**Calculated maximum shift of a host atom, outward shift of the neighbours and density of states near the Fermi level for point defects in crystals that contain zirconium**

The table lists 6 point defects in crystals that contain zirconium together with their maximum shift of a host atom, outward shift of the neighbours and density of states near the Fermi level. All values were calculated with PBEsol in VASP 6.6.1.

```json
[
  {"crystal": "Zr2AlN", "crystal structure": "P6_3/mmc", "defect": "Al vacancy, cell of 31 atoms", "max. shift of a host atom (Å)": 0.068, "mean outward shift of neighbours (Å)": 0.0, "DOS within 0.4 eV of the Fermi level (states/eV per atom)": 0.47},
  {"crystal": "Zr4HfN5", "crystal structure": "I4/m", "defect": "N vacancy (next to 1 Hf and 5 Zr), cell of 29 atoms", "max. shift of a host atom (Å)": 0.068, "mean outward shift of neighbours (Å)": 0.1, "DOS within 0.4 eV of the Fermi level (states/eV per atom)": 0.34},
  {"crystal": "Zr2HfN3", "crystal structure": "P-3m1", "defect": "Zr-on-Hf antisite, cell of 24 atoms", "max. shift of a host atom (Å)": 0.034, "mean outward shift of neighbours (Å)": 0.0, "DOS within 0.4 eV of the Fermi level (states/eV per atom)": 0.30},
  {"crystal": "ZrHfC2", "crystal structure": "R-3m", "defect": "Hf vacancy, cell of 27 atoms", "max. shift of a host atom (Å)": 0.119, "mean outward shift of neighbours (Å)": 0.1, "DOS within 0.4 eV of the Fermi level (states/eV per atom)": 0.30},
  {"crystal": "Zr2Hf2CN3", "crystal structure": "P-3m1", "defect": "N-on-C antisite, cell of 32 atoms", "max. shift of a host atom (Å)": 0.025, "mean outward shift of neighbours (Å)": 0.0, "DOS within 0.4 eV of the Fermi level (states/eV per atom)": 0.26},
  {"crystal": "ZrHfCN", "crystal structure": "P4/mmm", "defect": "N vacancy, cell of 31 atoms", "max. shift of a host atom (Å)": 0.108, "mean outward shift of neighbours (Å)": 0.1, "DOS within 0.4 eV of the Fermi level (states/eV per atom)": 0.23}
]
```

Most crystals with a larger maximum shift of a host atom also have a larger outward shift of the neighbours. This is a tendency, not a strict rule. For the maximum shift of a host atom, the two ends of the range are the Hf vacancy in ZrHfC2 and the N-on-C antisite in Zr2Hf2CN3. The Hf vacancy in ZrHfC2 sits at the top with 0.119 Å, and the N-on-C antisite in Zr2Hf2CN3 sits at the bottom with 0.025 Å.